**Calculated band gaps for crystals of space group R-3m**

We calculate the band gaps of 10 crystals of space group R-3m with HSE06@PBE in GPAW 26.7.0 and collect the values in the table below. A relaxation with PBE provides the crystal structures used here. The mean atomic mass is not a result of the calculations but follows from the formula.

```
crystal   band gap (eV)  mean atomic mass (u)
LaYN2             1.080                  64.0
Cs2BrF            5.456                  91.2
HfSn3O8           3.496                  55.2
Zr3Sn3N8          2.820                  53.0
Cs2ClF            6.270                  80.1
Ge5SnN8           2.165                  42.4
Mg4ZnO5           5.038                  24.3
Cs2IF             4.503                 102.9
Zr5SiN8           2.011                  42.6
NaAlO2            6.460                  20.5
```

NaAlO2 has the largest band gap in the table, 6.460 eV, and LaYN2 the smallest, 1.080 eV. Knowing the band gap tells us little about the mean atomic mass here. Along Cs2ClF 6.270 eV, Cs2BrF 5.456 eV, Cs2IF 4.503 eV, one element descends its group and the band gap falls step by step. We split the table: the 4 crystals that contain nitrogen average 2.019 eV in band gap, the others 5.204 eV.